**Densities of states near the Fermi level of crystals of space group Imm2**

For 14 crystals of space group Imm2, the densities of states near the Fermi level were calculated at the PBEsol level using FLEUR. The results are collected in the following table. Before the calculations, each structure was relaxed using PBE. The mean atomic mass column is derived from the formula of each crystal, not calculated.

| crystal | DOS within 0.2 eV of the Fermi level (states/eV per atom) | mean atomic mass (u) |
|---|---|---|
| CoNiPtSi6 | 0.16 | 53 |
| TaNbP2 | 0.18 | 84 |
| Cd6SiGeO2 | 0.20 | 81 |
| AlWN2 | 0.32 | 60 |
| HfTaWC3 | 0.34 | 97 |
| TaWN2 | 0.35 | 98 |
| CoNiRuSi6 | 0.37 | 43 |
| TaNbWC3 | 0.40 | 82 |
| TiMo3N2 | 0.40 | 61 |
| Fe3CoB4 | 0.59 | 34 |
| TaNbC2 | 0.84 | 74 |
| FeCoNi | 1.14 | 58 |
| CoIrRu | 1.14 | 117 |
| CeZnCu | 2.00 | 90 |

Knowing the mean atomic mass of a crystal in this table says little about its density of states near the Fermi level. The highest density of states near the Fermi level in the table belongs to CeZnCu, with 2.00 states/eV per atom. The lowest belongs to CoNiPtSi6, with 0.16 states/eV per atom.